The following table holds 13 antimony-doped crystals that contain arsenic together with their change in volume per atom and distance to the site's neighbours, all calculated by me with GFN1-xTB in tblite 0.8.0.

```
crystal      crystal structure                      defect  change in volume (%)  mean distance to neighbours (Å)
Ga5BAs6                   Pmm2  Sb-doped, cell of 24 atoms                 1.699                             2.63
BAs                zinc blende  Sb-doped, cell of 32 atoms                 1.380                             2.19
Al5GaAs6                  Pmm2  Sb-doped, cell of 24 atoms                 1.369                             2.61
Al6As5P                     Cm  Sb-doped, cell of 24 atoms                 1.284                             2.56
In3AsP2                  I-4m2  Sb-doped, cell of 30 atoms                 1.217                             2.78
In2AsP                   P-4m2  Sb-doped, cell of 32 atoms                 1.162                             2.78
Al3AsP2                   P3m1  Sb-doped, cell of 24 atoms                 1.157                             2.58
In4AsP3                   Amm2  Sb-doped, cell of 32 atoms                 1.095                             2.78
AlGa2InAs4                 R3m  Sb-doped, cell of 32 atoms                 0.964                             2.62
Al2Ga3As5                  R3m  Sb-doped, cell of 40 atoms                 0.886                             2.62
Al4As3P                   Pmm2  Sb-doped, cell of 32 atoms                 0.832                             2.58
Ga3InAs4                  P3m1  Sb-doped, cell of 48 atoms                 0.768                             2.64
Al5GaAs3P2N                 Cm  Sb-doped, cell of 36 atoms                 0.757                             2.55
```

The change in volume per atom is largest for Sb-doped Ga5BAs6, with 1.699 %, and smallest for Sb-doped Al5GaAs3P2N, with 0.757 %. Sorting the crystals by change in volume per atom does not bring their distance to the site's neighbours into any recognisable order.